Here are 11 crystals of space group P3m1 that contain sulfur. We calculated their lattice parameter a, Debye temperature and elastic constant C33 with PET-MAD-S 1.6, using UPET.

| crystal | a (Å) | elastic Debye temperature (K) | C33 (GPa) |
|---|---|---|---|
| Zn2BeS3 | 3.69 | 427.01 | 167 |
| Zn2BeSeS2 | 3.76 | 379.14 | 158 |
| Zn3Cd3Se2S4 | 4.03 | 245.29 | 113 |
| Zn3TeSeS | 4.05 | 277.77 | 114 |
| Zn3Hg3Se2S4 | 4.05 | 207.14 | 114 |
| Mg4TeSeS2 | 4.20 | 280.04 | 74 |
| MgCd3Se2S2 | 4.21 | 215.07 | 89 |
| Zn5CdTe5S | 4.27 | 218.60 | 97 |
| Cd2HgTeS2 | 4.32 | 173.14 | 79 |
| Cd3TeSeS | 4.37 | 183.63 | 78 |
| Hg3TeSeS | 4.41 | 140.27 | 76 |

The elastic constant C33 runs from 74 GPa for Mg4TeSeS2 up to 167 GPa for Zn2BeS3. The lattice parameter a and the elastic constant C33 mostly pull in opposite directions. The crystals with the larger lattice parameter a tend to have the lower elastic constant C33. Here's an exception. The lattice parameter a of Cd2HgTeS2, 4.32 Å, is larger than the 4.20 Å of Mg4TeSeS2. Even so, the elastic constant C33 of Cd2HgTeS2 is higher: 79 GPa, where Mg4TeSeS2 has 74 GPa. Mean elastic constant C33: 127 GPa for the 6 crystals that contain zinc, 79 GPa for the others.

Calculations like these do not show if all these crystals can be made. Some of them exist only on paper.